# Maximum zone-centre phonon frequency without LO shift and volume per atom of crystals that contain oxygen

Here are 11 crystals that contain oxygen with their maximum zone-centre phonon frequency without LO shift and volume per atom. The values come from vdW-DF calculations run in SIESTA 5.4.2.

| crystal | structure | max. phonon at Γ, no LO shift (cm⁻¹) | volume per atom (Å³) |
|---|---|---|---|
| W3MoO12 | Pmmm | 986.21 | 14.237 |
| WMoO6 | P4mm | 971.51 | 14.916 |
| NaReO4 | I4_1/amd | 960.97 | 17.537 |
| SrHfO3 | I4/mcm | 785.92 | 14.343 |
| SrTiO3 | I4/mcm | 774.65 | 12.576 |
| HfSnO4 | Cmmm | 719.23 | 13.164 |
| HfO2 | I4_1/amd | 637.55 | 14.549 |
| Ca2ZrO4 | I4/mmm | 615.34 | 14.996 |
| ZrPb2O4 | I4/mmm | 516.91 | 16.629 |
| TaCdO3 | cubic perovskite | 509.15 | 13.286 |
| SrTiO3 | cubic perovskite | 493.81 | 12.577 |

The largest volume per atom belongs to NaReO4 (17.537 Å³), the smallest to SrTiO3 (I4/mcm) (12.576 Å³). I don't see any clear relation between maximum zone-centre phonon frequency without LO shift and volume per atom in this table. Splitting the table: 3 crystals contain strontium, and their mean volume per atom is 13.165 Å³, against 14.914 Å³ for the remaining ones. A similar maximum zone-centre phonon frequency without LO shift doesn't mean a similar volume per atom. ZrPb2O4 has 516.91 cm⁻¹ and TaCdO3 has 509.15 cm⁻¹, but their volume per atom comes out at 16.629 Å³ and 13.286 Å³.